# A survey of Young's modulus, density and lattice parameter a in crystals of space group I2_12_12_1

Below, 11 crystals of space group I2_12_12_1 are compared by their Young's modulus, density and lattice parameter a, each calculated with PET-OMat-S as implemented in UPET 0.3.1.

| crystal | Young's modulus (GPa) | density (g/cm³) | a (Å) |
|---|---|---|---|
| AlGaPN | 171 | 3.84 | 4.9886 |
| InCuTeS | 52 | 5.36 | 5.9270 |
| GeSn2Pb | 45 | 6.12 | 6.5496 |
| MgZnC2N4 | 51 | 2.52 | 5.4962 |
| AlGaBiAs | 71 | 5.60 | 6.1003 |
| InAgAsCl | 22 | 4.59 | 6.2692 |
| Si2GeC | 220 | 3.76 | 5.0109 |
| SiGe | 126 | 3.81 | 5.5989 |
| ZnAlPdPt5 | 165 | 16.20 | 5.5490 |
| AlGa3Sb2P2 | 88 | 4.46 | 5.8571 |
| SiSn | 83 | 4.42 | 6.0576 |

Among these crystals, Si2GeC has the highest Young's modulus at 220 GPa, while InAgAsCl has the lowest at 22 GPa. There is a general trend for the lattice parameter a to be smaller where the Young's modulus is higher. AlGa3Sb2P2 does not fit this tendency: its Young's modulus is higher than that of MgZnC2N4 (88 GPa against 51 GPa), yet its lattice parameter a is larger (5.8571 Å against 5.4962 Å). Taken as a group, the 3 crystals that contain silicon show a mean Young's modulus of 143 GPa. For the remaining crystals the mean is 83 GPa.

As with any such study, the calculations do not show which of these crystals can be made, and some of them have only ever existed on paper.